# Mean nearest-neighbour distance, density and formation energy for a set of crystals that contain lanthanum

This table contains mean nearest-neighbour distance, density and formation energy of 10 crystals that contain lanthanum. The values come from PBEsol calculations run in the unnamed plane-wave code. Mean atomic mass is given for reference and is fixed by the formula of each crystal.

```
crystal              mean nearest-neighbour distance (Å)  mean atomic mass (u)  density (g/cm³)  formation energy (eV/atom)
La3Ag2Au2Sn4 (Imm2)                                 2.90                   136            9.331                       -0.71
La2CdNiSb4 (P-4m2)                                  2.96                   117            7.786                       -0.71
LaInO (P4/nmm)                                      2.61                    90            6.468                       -2.12
LaAlGe (P-6m2)                                      2.74                    80            5.785                       -0.73
Ba2LaTaO6 (R-3)                                     2.17                    69            7.232                       -3.17
LaLuNb2S8 (I-4)                                     2.38                    63            4.630                       -1.27
LaGdCuO4 (Cmcm)                                     2.14                    61            7.560                       -2.69
La2TiZnO6 (Fm-3m)                                   2.09                    49            6.775                       -2.96
LaAl6 (Pm-3m)                                       2.67                    43            2.285                        0.61
LaScNb2O8 (Cm)                                      1.96                    41            5.193                       -3.09
```

Crystals with a higher formation energy tend to have a larger mean nearest-neighbour distance as well. La2TiZnO6 and Ba2LaTaO6 do not follow this tendency. La2TiZnO6 has the higher formation energy (-2.96 eV/atom against -3.17 eV/atom), but its mean nearest-neighbour distance is smaller (2.09 Å against 2.17 Å).

Whether each of these crystals can actually be made is not established by calculations of this kind, and some are known only on paper.